The maximum zone-centre phonon frequency without LO shift and volume per atom of 16 crystals with the rock-salt structure have been calculated with SevenNet-l3i5, using SevenNet 0.13.0. The results are collected in the following table.

| crystal | max. phonon at Γ, no LO shift (cm⁻¹) | volume per atom (Å³) |
|---|---|---|
| ThTe | 144.34 | 31.6 |
| SrSe | 118.47 | 31.3 |
| InSb | 38.74 | 29.0 |
| LaSe | 169.86 | 28.4 |
| CeP | 214.06 | 24.4 |
| InP | 107.33 | 21.3 |
| ZrSi | 359.14 | 19.9 |
| PaC | 243.77 | 16.5 |
| TaP | 259.09 | 16.0 |
| AlP | 173.14 | 15.9 |
| HfB | 502.68 | 14.1 |
| ZrC | 295.45 | 13.2 |
| TaB | 556.29 | 12.3 |
| NbN | 371.96 | 11.0 |
| TaN | 384.67 | 10.8 |
| TiC | 552.95 | 10.2 |

Where the maximum zone-centre phonon frequency without LO shift is higher, the volume per atom is mostly smaller. This tendency is not followed by ZrSi and AlP. Although ZrSi has the higher maximum zone-centre phonon frequency without LO shift (359.14 cm⁻¹, compared with 173.14 cm⁻¹ for AlP), its volume per atom of 19.9 Å³ is larger than the 15.9 Å³ of AlP. ThTe and InSb also depart from the tendency. Although a higher maximum zone-centre phonon frequency without LO shift is obtained for ThTe (144.34 cm⁻¹, compared with 38.74 cm⁻¹ for InSb), its volume per atom of 31.6 Å³ is larger than the 29.0 Å³ found for InSb. The 3 crystals that contain tantalum have a mean volume per atom of 13.0 Å³. For the others, the mean is 20.5 Å³.